Minimum optical phonon frequency and lattice parameter a of crystals of space group Pm-3

The table below lists 6 crystals of space group Pm-3 with their minimum optical phonon frequency and lattice parameter a, all calculated with PET-OMAD-S in UPET.

| crystal | min. optical phonon at Γ (cm⁻¹) | a (Å) |
|---|---|---|
| Nb6AlAs | 98.29 | 5.121 |
| GaMo6Bi | 111.44 | 5.030 |
| Nb6AlP | 91.86 | 5.073 |
| InMo6As | 120.66 | 4.983 |
| Ta6SnPb | 66.04 | 5.278 |
| Ta6AlPt | 95.01 | 5.134 |

- InMo6As has the highest minimum optical phonon frequency in the table at 120.66 cm⁻¹, and Ta6SnPb the lowest minimum optical phonon frequency at 66.04 cm⁻¹.
- There is a tendency for the lattice parameter a to be smaller where the minimum optical phonon frequency is higher.
- Nb6AlAs has a higher minimum optical phonon frequency than Nb6AlP (98.29 cm⁻¹ vs. 91.86 cm⁻¹), yet the lattice parameter a of Nb6AlAs is larger: 5.121 Å vs. 5.073 Å.